For 8 crystals of space group P6_3/mmc I calculated the volume per atom and density with PBEsol+SOC, using VASP. The results are in the table below. The mean atomic mass column comes from the chemical formula alone.

```
crystal  volume per atom (Å³)  mean atomic mass (u)  density (g/cm³)
Ge                      23.14                 72.63            5.212
AlAgSe2                 22.79                 73.20            5.334
AlAgO2                  10.95                 41.71            6.326
WP2                     16.29                 81.93            8.352
WAs2                    18.96                111.23            9.744
Ni3Sn                   12.44                 73.70            9.838
Ni3Sb                   12.46                 74.46            9.926
WN2                      9.46                 70.62           12.399
```

The largest volume per atom in the table belongs to Ge (23.14 Å³), the smallest to WN2 (9.46 Å³). I see a general tendency for a higher density to go with a smaller volume per atom.

One case against the trend: for WAs2 the density is 9.744 g/cm³ and the volume per atom is 18.96 Å³, for AlAgO2 the density is 6.326 g/cm³ and the volume per atom is 10.95 Å³. The higher density here comes with the larger volume per atom. Mean atomic mass: 111.23 u for WAs2, 41.71 u for AlAgO2. This is why WAs2 ends up denser despite its larger volume per atom. Density is mass per atom divided by volume per atom, and the mass ratio wins. Down the group, the volume per atom rises each time: WN2 9.46 Å³, WP2 16.29 Å³, WAs2 18.96 Å³. For WAs2 the density is 9.744 g/cm³ and for Ni3Sb it is 9.926 g/cm³, nearly the same, while the volume per atom is 18.96 Å³ for WAs2 and 12.46 Å³ for Ni3Sb.